This page collects the calculated electron affinity, band gap, mean nearest-neighbour distance and surface energy of 7 films that contain silicon, obtained with PBEsol in the unnamed code.

\begin{tabular}{lrrrrrr}
\hline
crystal & crystal structure & film & electron affinity (eV) & band gap (eV) & mean nearest-neighbour distance (Å) & surface energy (J/m²) \\
\hline
Ag2HgSiTe4(100) & I-42m & 12.6 Å & 4.53 & 0.88 & 2.595 & 0.39 \\
TiPdSi2(010) & Pmc2\_1 & 4.8 Å & 4.57 & 0.18 & 2.411 & 1.44 \\
LaTaSiGeO8(100) & I-4m2 & 6.9 Å & 4.12 & 3.04 & 1.781 & 0.65 \\
Si3N4(0001) & P6\_3/m & 5.8 Å & 3.89 & 2.33 & 1.663 & 2.79 \\
Ag2SiTe3(010) & Cmc2\_1 & 11.4 Å & 4.33 & 0.62 & 2.563 & 0.22 \\
SiO2(001) & P4\_12\_12 & 21.1 Å & 4.24 & 3.83 & 1.606 & 2.05 \\
Cs2SiF6(110) & Fm-3m & 9.4 Å & 1.32 & 6.51 & 2.006 & 0.16 \\
\hline
\end{tabular}

Crystals with a larger electron affinity mostly have a smaller band gap. SiO2(001) goes against this: its electron affinity is larger than that of Si3N4(0001) (4.24 eV against 3.89 eV), yet its band gap is larger (3.83 eV against 2.33 eV). At 6.51 eV, the band gap of Cs2SiF6(110) is the largest in the table. At 0.18 eV, that of TiPdSi2(010) is the smallest.